The table lists the volume per atom and density of 9 crystals of space group I4/mmm, as calculated with LDA in VASP. The mean atomic mass is derived from the formula of each crystal rather than calculated.

```
crystal,volume per atom (Å³),density (g/cm³),mean atomic mass (u)
Nb2Se5,38.36,3.59,83.0
Li4WO4,10.17,5.00,30.6
Co2NiRuSi8,12.98,5.35,41.9
ScZr2C3,12.40,5.88,43.9
Ge2SnTeSe2,24.51,6.21,91.6
SnPb4Se5,27.24,8.18,134.2
AlAg2,15.53,8.65,80.9
CuPb2H6,10.24,8.72,53.8
ZnBi2,24.95,10.72,161.1
```

In general, the mean atomic mass is higher where the volume per atom is larger. This does not hold for every pair. Nb2Se5 has a larger volume per atom than ZnBi2 (38.36 Å³ against 24.95 Å³), but a lower mean atomic mass (83.0 u against 161.1 u).

Another exception is given by Co2NiRuSi8 and CuPb2H6. The larger volume per atom is found for Co2NiRuSi8 (12.98 Å³ against 10.24 Å³), but its mean atomic mass of 41.9 u is lower than the 53.8 u of CuPb2H6. Ge2SnTeSe2 and ZnBi2 are almost alike in volume per atom (24.51 Å³, 24.95 Å³) but clearly apart in mean atomic mass (91.6 u, 161.1 u). A mean volume per atom of 30.04 Å³ is found for the 3 crystals that contain selenium, compared with 14.38 Å³ for the rest.

Volumes calculated with LDA are usually slightly smaller than measured, which makes the densities slightly too high.